## Density of states near the Fermi level, mean nearest-neighbour distance and surface energy, computed for films with (0001) faces

We calculated density of states near the Fermi level, mean nearest-neighbour distance and surface energy for 13 films with (0001) faces with PBE, using GPAW, and put the results in the table below.

```
crystal,crystal structure,film,DOS within 0.2 eV of the Fermi level (states/eV per atom),mean nearest-neighbour distance (Å),surface energy (J/m²)
Zn(0001),hcp,14.8 Å,0.2,2.66,0.355
Ti3Se4(0001),P6_3/m,7.1 Å,0.9,2.48,0.736
Ag(0001),hcp,19.1 Å,0.3,2.92,0.764
Lu(0001),hcp,21.9 Å,2.1,3.39,1.169
Sc(0001),hcp,10.3 Å,2.7,3.15,1.271
Al3Pt2(0001),P-3m1,10.5 Å,0.2,2.56,1.434
AlCo2Si2(0001),P-3m1,13.9 Å,0.3,2.32,1.589
Zr(0001),hcp,10.3 Å,1.6,3.05,1.620
TaGe2(0001),P6_222,13.6 Å,0.6,2.63,1.698
Rh(0001),hcp,11.0 Å,1.8,2.68,1.914
Ti(0001),hcp,6.9 Å,2.2,2.81,2.005
Ir(0001),hcp,6.7 Å,1.6,2.70,2.225
Ru(0001),hcp,12.7 Å,1.0,2.61,2.577
```

Roughly speaking, crystals with a higher density of states near the Fermi level tend to have a larger mean nearest-neighbour distance too. Ti3Se4(0001) and Zn(0001) don't follow the trend. The density of states near the Fermi level of Ti3Se4(0001) is 0.9 states/eV per atom, that of Zn(0001) 0.2 states/eV per atom, yet Ti3Se4(0001) has the smaller mean nearest-neighbour distance: 2.48 Å against 2.66 Å.